The table lists the Fermi velocity, lattice parameter a and band gap of 16 crystals with the zinc-blende structure, calculated with PBE in Quantum ESPRESSO.

\begin{tabular}{lrrr}
\hline
crystal & mean Fermi velocity (×10⁵ m/s) & a (Å) & band gap (eV) \\
\hline
LuS & 5.947 & 5.94 & 0.0 \\
TaC & 6.896 & 4.83 & 0.0 \\
CuO & 2.705 & 4.53 & 0.0 \\
TiAs & 2.661 & 5.76 & 0.0 \\
PtSi & 9.457 & 5.43 & 0.0 \\
GePb & 7.951 & 6.44 & 0.0 \\
CuSe & 5.089 & 5.50 & 0.0 \\
CrSe & 4.198 & 5.81 & 0.0 \\
PdGe & 8.803 & 5.64 & 0.0 \\
PdSb & 7.711 & 6.02 & 0.0 \\
TlBi & 6.728 & 6.99 & 0.0 \\
BiSb & 5.189 & 7.13 & 0.0 \\
PtGe & 9.161 & 5.62 & 0.0 \\
AsTe & 6.597 & 6.64 & 0.0 \\
NiGe & 7.632 & 5.33 & 0.0 \\
TlSe & 4.232 & 6.74 & 0.0 \\
\hline
\end{tabular}

BiSb has the largest lattice parameter a in the table, at 7.13 Å, and CuO the smallest, at 4.53 Å. We find no clear link between the Fermi velocity and the lattice parameter a in this set. For CuO and TiAs, the lattice parameter a differs clearly (4.53 Å and 5.76 Å), although the Fermi velocity is nearly the same (2.705 ×10⁵ m/s and 2.661 ×10⁵ m/s).